# Calculated volume per atom, maximum atomic spin moment and density of crystals that contain iron

The table lists the volume per atom, maximum atomic spin moment and density of 10 crystals that contain iron, calculated with PBEsol in VASP.

| crystal | volume per atom (Å³) | max. spin moment of an atom (μB) | density (g/cm³) |
|---|---|---|---|
| NbFeCoSi (F-43m) | 12.20 | 1.1 | 8.024 |
| Fe2N3 (P-3m1) | 8.08 | 2.1 | 6.315 |
| Fe2Ni (Cmme) | 10.78 | 2.4 | 8.745 |
| TaFeSi2Pb2 (C2/m) | 18.37 | 2.4 | 10.658 |
| FeCo3Ni3Pt (P-4m2) | 11.13 | 2.7 | 11.258 |
| FeNi2 (Cmmm) | 10.66 | 2.7 | 8.997 |
| Fe2CoPd (I4/mmm) | 12.02 | 2.7 | 9.568 |
| FeCo3Pt4 (P-4m2) | 13.02 | 2.8 | 16.150 |
| Fe2Ni2PdPt3 (Cmmm) | 13.11 | 3.1 | 14.576 |
| MnFeNi5Pt (Pmmm) | 11.41 | 3.3 | 10.899 |

Crystals with a higher density tend to have a larger maximum atomic spin moment as well. Against this tendency, the maximum atomic spin moment of TaFeSi2Pb2 (2.4 μB) is smaller than that of FeNi2 (2.7 μB), even though the density of TaFeSi2Pb2 (10.658 g/cm³) is higher than that of FeNi2 (8.997 g/cm³).